Films with (110) faces: ionisation energy, electron affinity and minimum direct gap

The table below lists the ionisation energy, electron affinity and minimum direct gap of 8 films with (110) faces, all calculated with RPBE+D3 in GPAW 26.7.0. Before these calculations, the structures were relaxed with a different method, PBEsol.

| crystal | crystal structure | film | ionisation energy (eV) | electron affinity (eV) | minimum direct gap (eV) |
|---|---|---|---|---|---|
| SiO2(110) | I-42d | 5.3 Å | 7.07 | 2.604 | 4.465 |
| BaTe(110) | rock salt | 19.7 Å | 3.85 | 2.505 | 1.389 |
| MgO(110) | rock salt | 4.5 Å | 4.34 | 2.933 | 1.427 |
| In2SbP(110) | – | 8 Å, Sb at the surface | 4.14 | 3.569 | 0.795 |
| AlSb(110) | zinc blende | 4.4 Å | 5.05 | 3.636 | 1.601 |
| InP(110) | – | 8 Å, P at the surface | 5.16 | 3.764 | 1.397 |
| InAs(110) | zinc blende | 8.6 Å | 4.82 | 3.883 | 0.939 |
| Rb3I2Br(110) | P4/mmm | 9.1 Å | 4.93 | 1.544 | 3.388 |

Of all the crystals in the table, SiO2(110) has the largest minimum direct gap, 4.465 eV, and In2SbP(110) the smallest, 0.795 eV. On the whole, the ionisation energy is higher where the minimum direct gap is larger, although this is a tendency and not a strict rule. Rb3I2Br(110) and InP(110) go against the tendency. Although the minimum direct gap of Rb3I2Br(110) is larger (3.388 eV versus 1.397 eV), its ionisation energy is lower than that of InP(110) (4.93 eV versus 5.16 eV).